### Computed values for bismuth-doped crystals that contain tellurium: change in volume per atom, substitution energy and maximum gap near the Fermi level

The following table contains the change in volume per atom, substitution energy and maximum gap near the Fermi level of 9 bismuth-doped crystals that contain tellurium. None of the values are measured. They were obtained from calculations with rVV10 in the unnamed plane-wave code.

```
crystal      crystal structure                      defect  change in volume (%)  substitution energy (eV)  max. gap near the Fermi level (eV)
Ge2Sb4Te7Se                 Cm  Bi-doped, cell of 28 atoms                 0.591                      -0.2                                0.30
WMoTe4                   P-6m2  Bi-doped, cell of 24 atoms                -0.002                       1.5                                0.55
Sb2TeSe2                   R3m  Bi-doped, cell of 35 atoms                 0.580                      -0.3                                0.28
Ge4TeSeS2                   Pm  Bi-doped, cell of 32 atoms                 0.510                       1.1                                0.25
WMo3Te4Se4                P3m1  Bi-doped, cell of 36 atoms                -0.104                       1.3                                0.36
Ge4SnTe4S                  R3m  Bi-doped, cell of 30 atoms                 0.504                       1.0                                0.45
GeSb2Te3S                  R3m  Bi-doped, cell of 28 atoms                 1.932                       0.3                                0.28
Ge2Sb2Te5                P-3m1  Bi-doped, cell of 36 atoms                 1.228                       0.3                                0.26
As2Te3                     P-1  Bi-doped, cell of 50 atoms                 1.019                      -0.4                                0.37
```

As a rule, though not without exceptions, the crystals whose change in volume per atom is larger are those whose substitution energy is lower. The comparison of Bi-doped GeSb2Te3S with Bi-doped Sb2TeSe2 runs against this pattern. Although Bi-doped GeSb2Te3S has a larger change in volume per atom (1.932 % versus 0.580 %), its substitution energy of 0.3 eV is higher than that of Bi-doped Sb2TeSe2 (-0.3 eV). The values of change in volume per atom span the interval between Bi-doped WMo3Te4Se4, at -0.104 %, and Bi-doped GeSb2Te3S, at 1.932 %.

Defect energies here refer to neutral defects and to atoms exchanged with the pure elements.